Distance to the site's neighbours and maximum gap near the Fermi level of magnesium-doped crystals

I ran PBEsol calculations in the unnamed code for 13 magnesium-doped crystals. The table gives their distance to the site's neighbours and maximum gap near the Fermi level.

| crystal | crystal structure | defect | mean distance to neighbours (Å) | max. gap near the Fermi level (eV) |
|---|---|---|---|---|
| SiO2 | rutile | Mg-doped, cell of 48 atoms | 1.943 | 5.207 |
| TiO2 | I4_1/amd | Mg-doped, cell of 30 atoms | 2.050 | 2.147 |
| Ba2LaSbO6 | R-3 | Mg-doped, cell of 40 atoms | 2.200 | 3.601 |
| Y3Sc2InN6 | P3m1 | Mg-doped, cell of 36 atoms | 2.355 | 0.587 |
| Zn2Cd2SeS3 | R3m | Mg-doped, cell of 48 atoms | 2.426 | 0.521 |
| Ga3InP4 | Amm2 | Mg-doped, cell of 32 atoms | 2.456 | 1.009 |
| Al4Ga2As3P3 | P3m1 | Mg-doped, cell of 48 atoms | 2.481 | 1.131 |
| AlGaIn4P6 | Cm | Mg-doped, cell of 48 atoms | 2.500 | 1.048 |
| CdSiP2 | I-42d | Mg-doped, cell of 32 atoms | 2.521 | 1.228 |
| Cu2ZnSnSe4 | I-42m | Mg-doped, cell of 32 atoms | 2.559 | 0.225 |
| Si3Ge | P3m1 | Mg-doped, cell of 36 atoms | 2.574 | 0.212 |
| LiZrAlPd | F-43m | Mg-doped, cell of 32 atoms | 2.787 | 0.503 |
| PbTe | rock salt | Mg-doped, cell of 32 atoms | 3.072 | 0.636 |

Crystals with a larger maximum gap near the Fermi level mostly have a smaller distance to the site's neighbours. It is a tendency, not a strict rule. Mg-doped CdSiP2 is one case that doesn't fit. Its maximum gap near the Fermi level of 1.228 eV is larger than the 0.587 eV of Mg-doped Y3Sc2InN6. Its distance to the site's neighbours of 2.521 Å is larger than the 2.355 Å of Mg-doped Y3Sc2InN6. Mg-doped AlGaIn4P6 and Mg-doped Zn2Cd2SeS3 also go against the tendency. With 1.048 eV against 0.521 eV, Mg-doped AlGaIn4P6 has the larger maximum gap near the Fermi level. Its distance to the site's neighbours of 2.500 Å is still larger than the 2.426 Å of Mg-doped Zn2Cd2SeS3. 3 crystals in the table contain oxygen. Their mean distance to the site's neighbours is 2.064 Å, against 2.573 Å for the others. The largest distance to the site's neighbours belongs to Mg-doped PbTe, with 3.072 Å. The smallest belongs to Mg-doped SiO2, with 1.943 Å.